For 8 crystals that contain nickel, the formation energy, density and volume per atom given below were calculated with SevenNet-0 using SevenNet 0.13.0. The mean atomic mass needs no calculation beyond the formula itself.

| crystal | formation energy (eV/atom) | mean atomic mass (u) | density (g/cm³) | volume per atom (Å³) |
|---|---|---|---|---|
| AlNi (P2_13) | -0.644 | 42.8 | 5.79 | 12.292 |
| YNi2 (cubic Laves) | -0.437 | 68.8 | 7.40 | 15.429 |
| Zr3NiSi4 (Pm) | -0.710 | 55.6 | 5.45 | 16.943 |
| Cs2NiPd2Se4 (Fmmm) | -0.728 | 94.8 | 5.33 | 29.532 |
| Ni3PtSi2 (P-3m1) | -0.564 | 71.2 | 9.91 | 11.938 |
| TiNi3 (Cu3Au type) | -0.479 | 56.0 | 7.92 | 11.732 |
| NiPdSiGe (P2_1/m) | -0.461 | 66.5 | 7.63 | 14.469 |
| Ni2Mo (P6_3/mmc) | -0.136 | 71.1 | 9.74 | 12.130 |

Crystals with a higher formation energy mostly have a higher density as well. For YNi2 and Ni3PtSi2, the formation energy is -0.437 eV/atom and -0.564 eV/atom, and the density is 7.40 g/cm³ and 9.91 g/cm³. Here the crystal with the higher formation energy has the lower density, against the tendency. Ni2Mo has the highest formation energy in the table, -0.136 eV/atom, and Cs2NiPd2Se4 the lowest, -0.728 eV/atom.